The table lists the band gaps of 10 crystals that contain antimony, as calculated with PBE in PySCF 2.15.1. The geometries used here come from a relaxation carried out beforehand with LDA. The column of mean atomic mass requires no calculation, as it is determined by the formula.

| crystal | structure | mean atomic mass (u) | band gap (eV) |
|---|---|---|---|
| Cs2LiSbI6 | P4/mmm | 115.6 | 0.000 |
| In4Sb2AsP | Ama2 | 101.1 | 0.000 |
| B4SbP3 | P-43m | 32.2 | 0.953 |
| GaAlSb2 | P3m1 | 85.1 | 0.291 |
| Cs2LiSbCl6 | P4/mmm | 60.7 | 0.265 |
| B4Sb3P | P-43m | 54.9 | 0.833 |
| InSb | wurtzite | 118.3 | 0.000 |
| In4Sb2AsP | Aem2 | 101.1 | 0.000 |
| BSb | zinc blende | 66.3 | 0.717 |
| InAlSb2 | P-4m2 | 96.3 | 0.718 |

As a general tendency, the mean atomic mass is lower where the band gap is larger. An exception is found in InAlSb2 and Cs2LiSbCl6: although the band gap of InAlSb2 is larger (0.718 eV against 0.265 eV), its mean atomic mass is higher than that of Cs2LiSbCl6 (96.3 u against 60.7 u).